For 11 point defects in crystals that contain germanium, the maximum shift of a host atom and defect formation energy were calculated with PET-MAD-S 1.6, using UPET. The results are given in the table below.

```json
[
  {"crystal": "W4Si7Ge", "crystal structure": "Amm2", "defect": "Si vacancy (site 4 of 5), cell of 35 atoms", "max. shift of a host atom (Å)": 0.16, "defect formation energy (eV)": 1.7},
  {"crystal": "Ti3TaSi2Ge2", "crystal structure": "Pmmm", "defect": "Ta vacancy, cell of 31 atoms", "max. shift of a host atom (Å)": 0.18, "defect formation energy (eV)": 0.7},
  {"crystal": "Si7Ge3", "crystal structure": "R3m", "defect": "Si-on-Ge antisite (next to 4 Ge), cell of 40 atoms", "max. shift of a host atom (Å)": 0.05, "defect formation energy (eV)": 0.0},
  {"crystal": "Si2GeC", "crystal structure": "R3m", "defect": "Ge-on-Si antisite (4-fold site), cell of 28 atoms", "max. shift of a host atom (Å)": 0.06, "defect formation energy (eV)": 0.6},
  {"crystal": "GeSe2", "crystal structure": "–", "defect": "Se-on-Ge antisite, sheet, cell of 36 atoms", "max. shift of a host atom (Å)": 0.37, "defect formation energy (eV)": 1.8},
  {"crystal": "Si7GeSn2", "crystal structure": "Imm2", "defect": "Si vacancy (site 4 of 7), cell of 29 atoms", "max. shift of a host atom (Å)": 2.31, "defect formation energy (eV)": 2.2},
  {"crystal": "SiGeSn2", "crystal structure": "P-4m2", "defect": "Si-on-Ge antisite, cell of 32 atoms", "max. shift of a host atom (Å)": 0.04, "defect formation energy (eV)": 0.3},
  {"crystal": "Si2Ge5Sn", "crystal structure": "P3m1", "defect": "Ge-on-Si antisite (site 1 of 2), cell of 32 atoms", "max. shift of a host atom (Å)": 0.04, "defect formation energy (eV)": -0.1},
  {"crystal": "Si3GeSn", "crystal structure": "R3m", "defect": "Ge vacancy (site 1 of 2), cell of 29 atoms", "max. shift of a host atom (Å)": 1.98, "defect formation energy (eV)": 3.9},
  {"crystal": "Ba2SiGe", "crystal structure": "Amm2", "defect": "Ba interstitial, cell of 29 atoms", "max. shift of a host atom (Å)": 0.43, "defect formation energy (eV)": 2.3},
  {"crystal": "SiGe2", "crystal structure": "P3m1", "defect": "Ge-on-Si antisite (site 2 of 4), cell of 36 atoms", "max. shift of a host atom (Å)": 0.05, "defect formation energy (eV)": 0.0}
]
```

The 4 crystals that contain tin have a mean maximum shift of a host atom of 1.09 Å, while the others have a mean of 0.19 Å. Crystals with a higher defect formation energy tend to have a larger maximum shift of a host atom as well. The tendency does not hold for every pair. For the Si-on-Ge antisite in SiGeSn2, the defect formation energy is higher than for the Si-on-Ge antisite in Si7Ge3 (0.3 eV and 0.0 eV), but the maximum shift of a host atom is smaller (0.04 Å and 0.05 Å). Each defect is taken to be neutral, and its energy is referred to the pure elements as the source and sink of atoms.